Data set on films with (101) faces: work function, density of states near the Fermi level and surface energy

Calculated values of work function, density of states near the Fermi level and surface energy are given for 13 films with (101) faces. All calculations were carried out in GPAW at the PBEsol level.

\begin{tabular}{lrrrrr}
\hline
crystal & crystal structure & film & work function (eV) & DOS within 0.2 eV of the Fermi level (states/eV per atom) & surface energy (J/m²) \\
\hline
CuO(101) & P4\_2/mmc & 10.1 Å & 5.5 & 0.601 & 0.77 \\
Ni2B(101) & I4/mcm & 8.0 Å & 5.0 & 0.619 & 2.66 \\
CuIr2(101) & I4/mcm & 3.5 Å & 4.8 & 1.047 & 1.67 \\
ZrGeSb(101) & P4/nmm & 13.8 Å & 4.6 & 0.360 & 1.36 \\
SrNi2As2(101) & I4/mmm & 11.4 Å & 4.5 & 0.615 & 0.90 \\
LaMn2Si2(101) & I4/mmm & 7.4 Å & 4.4 & 0.855 & 1.88 \\
CoSn2(101) & I4/mcm & 6.1 Å & 4.3 & 0.719 & 0.96 \\
TiTa2Ru3(101) & P4/mmm & 8.7 Å & 4.1 & 0.773 & 2.95 \\
ZnIn2(101) & I4/mcm & 4.2 Å & 4.1 & 0.558 & 0.64 \\
BaNi2As2(101) & I4/mmm & 7.7 Å & 4.0 & 0.678 & 0.76 \\
Zr2Ir(101) & I4/mcm & 6.4 Å & 3.9 & 1.216 & 2.02 \\
Zr2Ni(101) & I4/mcm & 10.0 Å & 3.6 & 1.148 & 1.98 \\
Na2Au(101) & I4/mcm & 8.8 Å & 2.8 & 0.305 & 0.41 \\
\hline
\end{tabular}

The densities of states near the Fermi level roughly follow the surface energies, with the higher densities of states near the Fermi level found mostly among the crystals of higher surface energy. This does not hold for Ni2B(101) compared with CuIr2(101). With a higher surface energy, 2.66 J/m² versus 1.67 J/m², Ni2B(101) nonetheless has a lower density of states near the Fermi level, 0.619 states/eV per atom versus 1.047 states/eV per atom. ZrGeSb(101) and BaNi2As2(101) likewise depart from the tendency. The surface energy of ZrGeSb(101) is higher (1.36 J/m² versus 0.76 J/m²), but its density of states near the Fermi level of 0.360 states/eV per atom is lower than the 0.678 states/eV per atom obtained for BaNi2As2(101). Of the crystals listed, TiTa2Ru3(101) has the highest surface energy, 2.95 J/m², and Na2Au(101) has the lowest surface energy, 0.41 J/m².